Here are 7 crystals of space group R3 with their maximum atomic spin moment, effective electron mass, formation energy and mean nearest-neighbour distance. The values come from PBEsol calculations run in VASP.

```
crystal     max. spin moment of an atom (μB)  electron mass (mₑ)  formation energy (eV/atom)  mean nearest-neighbour distance (Å)
MnIn2CdCl6                               4.4                 1.5                      -0.952                               2.6068
NiSnBi2O6                                1.5                 1.1                      -1.276                               2.1038
Fe2SnPbO6                                3.7                 1.0                      -1.335                               2.0059
ZrMn2GeO6                                4.3                 1.3                      -2.092                               1.9566
TiMnCr2O6                                4.2                 1.7                      -2.222                               1.9304
Ti2MnSnO6                                4.4                 2.3                      -2.358                               1.9580
HfTiMn2O6                                4.3                 2.1                      -2.577                               1.9814
```

Ti2MnSnO6 has the largest effective electron mass in the table (2.3 mₑ), and Fe2SnPbO6 has the smallest effective electron mass (1.0 mₑ). Going up in formation energy, the effective electron mass mostly goes down: a higher formation energy tends to come with a smaller effective electron mass. MnIn2CdCl6 doesn't fit that tendency. Its formation energy is higher than that of Fe2SnPbO6 (-0.952 eV/atom against -1.335 eV/atom), yet its effective electron mass is larger (1.5 mₑ against 1.0 mₑ).